We ran PBE+D3(BJ) calculations in the unnamed plane-wave code for 14 crystals that contain titanium. The table gives the resulting density, formation energy and volume per atom for each of them.

| crystal | structure | density (g/cm³) | formation energy (eV/atom) | volume per atom (Å³) |
|---|---|---|---|---|
| Ti3Br4Cl2F6 | C2/m | 2.97 | -2.37 | 24.14 |
| TiPS3 | R-3 | 3.21 | -0.83 | 18.12 |
| Ti2SeS3 | P3m1 | 4.02 | -1.36 | 18.65 |
| TiNbSnS6 | Cm | 4.19 | -0.99 | 19.90 |
| Ti3ReS8 | Pmm2 | 4.54 | -1.14 | 17.86 |
| Ti4TeSe3S4 | P3m1 | 4.72 | -1.23 | 20.04 |
| TiSn2Se3S3 | P3m1 | 5.03 | -0.69 | 22.68 |
| ZrTiSe4 | P-3m1 | 5.63 | -1.21 | 22.36 |
| Hf3TiSe4S4 | P3m1 | 6.42 | -1.44 | 22.14 |
| Ti2W2Te3S5 | Cm | 6.92 | -0.79 | 20.14 |
| TiPtSnSe6 | Cm | 6.96 | -0.59 | 22.13 |
| TiWO4 | P-6m2 | 7.18 | -2.18 | 11.40 |
| TiWTe2S2 | P3m1 | 7.21 | -0.70 | 21.14 |
| ZrHfTiN3 | P3m1 | 9.11 | -1.83 | 10.92 |

For these crystals, the formation energy and the volume per atom appear to be unrelated.